Computed band gap, lattice parameter a and lattice parameter b for crystals of space group Pnnm

The table below holds the band gap, lattice parameter a and lattice parameter b of 10 crystals of space group Pnnm. All values were calculated with r2SCAN+rVV10 in VASP.

| crystal | band gap (eV) | a (Å) | b (Å) |
|---|---|---|---|
| WSb2 | 0.0 | 6.4556 | 7.02 |
| RuSb2 | 0.1 | 5.9671 | 6.70 |
| RuAs2 | 0.6 | 5.4278 | 6.19 |
| Mg2C3 | 1.9 | 5.2557 | 6.38 |
| FeTe2 | 0.4 | 5.2264 | 6.22 |
| RuP2 | 0.6 | 5.1059 | 5.89 |
| RuSe2 | 0.8 | 4.8885 | 5.97 |
| FeSe2 | 0.7 | 4.7702 | 5.74 |
| NiAs2 | 0.0 | 4.7426 | 5.76 |
| FeS2 | 1.3 | 4.4185 | 5.39 |

On the whole, the lattice parameter a rises with the lattice parameter b, though not in every case. An exception is Mg2C3: its lattice parameter b is larger than that of RuAs2 (6.38 Å against 6.19 Å), yet its lattice parameter a is smaller (5.2557 Å against 5.4278 Å).